**A survey of crystals that contain indium by calculated Young's modulus and bulk modulus**

The table below collects the calculated Young's modulus and bulk modulus of 17 crystals that contain indium, obtained with MACE-MPA-0 in MACE. As for the mean atomic mass, it follows from the formula and involves no calculation.

| crystal | Young's modulus (GPa) | mean atomic mass (u) | bulk modulus (GPa) |
|---|---|---|---|
| CrInO3 (R3c) | 205.47 | 43.0 | 184 |
| ScAl2Ga4InN8 (I-4m2) | 207.64 | 37.8 | 159 |
| GaInCu2O4 (C2/m) | 118.37 | 47.0 | 126 |
| AlGaIn5N7 (R3m) | 140.05 | 54.9 | 124 |
| Al5InSbN5 (P3m1) | 108.22 | 36.8 | 107 |
| In2Ni3Sb2 (Cm) | 105.77 | 92.7 | 88 |
| Al4GaIn2P7 (Imm2) | 105.19 | 44.6 | 86 |
| InPtSn (Pmmn) | 77.51 | 142.9 | 84 |
| Ga3InP4 (P-43m) | 103.04 | 56.0 | 78 |
| V4InAuSe8 (F-43m) | 37.59 | 82.0 | 66 |
| Al3InSb2P2 (Pm) | 73.94 | 62.7 | 65 |
| Al3InSb3N (R3m) | 46.64 | 71.9 | 63 |
| Al3GaIn6B2Sb12 (P1) | 49.78 | 96.8 | 47 |
| Ga2In2Sb3P (Cm) | 56.49 | 95.7 | 46 |
| AlInSe3 (C2/m) | 45.87 | 75.7 | 46 |
| In3SbAs2 (Imm2) | 47.19 | 102.7 | 46 |
| GaIn3Sb4 (Amm2) | 49.52 | 112.7 | 43 |

In general, a higher bulk modulus goes together with a higher Young's modulus, though not in every case. An exception appears with V4InAuSe8 and Ga2In2Sb3P. Although V4InAuSe8 has the higher bulk modulus (66 GPa against 46 GPa), its Young's modulus of 37.59 GPa is lower than the 56.49 GPa of Ga2In2Sb3P. Among the 8 crystals that contain antimony, the mean Young's modulus is 67.19 GPa, compared with 115.64 GPa for the remaining ones. With 207.64 GPa, ScAl2Ga4InN8 has the highest Young's modulus in the table, and V4InAuSe8 has the lowest, at 37.59 GPa.